The minimum direct gaps of 12 crystals that contain mercury appear in the table that follows. They come from calculations with GLLB-SC, carried out in GPAW. Before these calculations were made, each structure was relaxed using r2SCAN+D3(BJ). Unlike the other columns, the mean atomic mass needs no calculation beyond the formula itself.

| crystal | mean atomic mass (u) | minimum direct gap (eV) |
|---|---|---|
| Hg3Bi2S2Cl8 (C2/m) | 91.16 | 4.9 |
| HgCl (I4/mmm) | 118.02 | 4.2 |
| Hg2TeO3 (Pma2) | 96.13 | 4.0 |
| HgBr (I4/mmm) | 140.25 | 3.5 |
| Hg2ICl (I4mm) | 140.88 | 3.4 |
| HgF (I4/mmm) | 109.79 | 3.2 |
| HgI (I4/mmm) | 163.75 | 2.6 |
| Hg3AsSe3SI (P6_3mc) | 119.17 | 2.2 |
| HgI2 (P4_2/nmc) | 151.46 | 2.1 |
| HgPbSe2 (R3m) | 141.43 | 1.2 |
| HgPbTe2 (R3m) | 165.75 | 1.1 |
| HgSnSe2 (R3m) | 119.31 | 0.8 |

No crystal in the table exceeds the minimum direct gap of Hg3Bi2S2Cl8, which is 4.9 eV, and none falls below that of HgSnSe2, which is 0.8 eV. The minimum direct gap and the mean atomic mass broadly move in opposite directions: the crystals with a larger minimum direct gap are, for the most part, those with a lower mean atomic mass. Compare HgI with HgSnSe2: HgI has the larger minimum direct gap, 2.6 eV as against 0.8 eV, and yet its mean atomic mass (163.75 u) is higher than that of HgSnSe2 (119.31 u). A further case runs against the trend. For Hg2ICl the minimum direct gap is 3.4 eV and for Hg3AsSe3SI it is 2.2 eV, so Hg2ICl has the larger minimum direct gap. Even so, the mean atomic mass of Hg2ICl, 140.88 u, is higher than the 119.17 u of Hg3AsSe3SI. Where only one element changes, moving down its group, the minimum direct gap follows no single direction: HgF 3.2 eV, HgCl 4.2 eV, HgBr 3.5 eV, HgI 2.6 eV. Splitting the table, the mean minimum direct gap is 4.2 eV for the 3 crystals that contain chlorine and 2.3 eV for the remaining ones.